Band gaps in a set of crystals of space group P4mm that contain oxygen

Using Quantum ESPRESSO 7.5 at the WC level, I obtained the band gaps for 7 crystals of space group P4mm that contain oxygen, as tabulated below. For the crystal structures, I relied on a prior relaxation performed with PBEsol. Note on the mass column: these values follow from the formulas and were not computed.

| crystal | band gap (eV) | mean atomic mass (u) |
|---|---|---|
| BaSrZrHfO6 | 3.37 | 59 |
| Ba2ZrTiO6 | 2.45 | 51 |
| SrZrTiPbO6 | 1.83 | 53 |
| CaTi3Pb2O9 | 1.82 | 49 |
| SrTiSnPbO6 | 1.77 | 56 |
| PbTiO3 | 1.71 | 61 |
| ReMoO6 | 0.00 | 47 |

In terms of band gap, BaSrZrHfO6 (3.37 eV) and ReMoO6 (0.00 eV) mark the two ends of the set. The band gap does not follow the mean atomic mass in any clear way here. The 3 crystals that contain zirconium have a mean band gap of 2.55 eV, against 1.32 eV for the rest.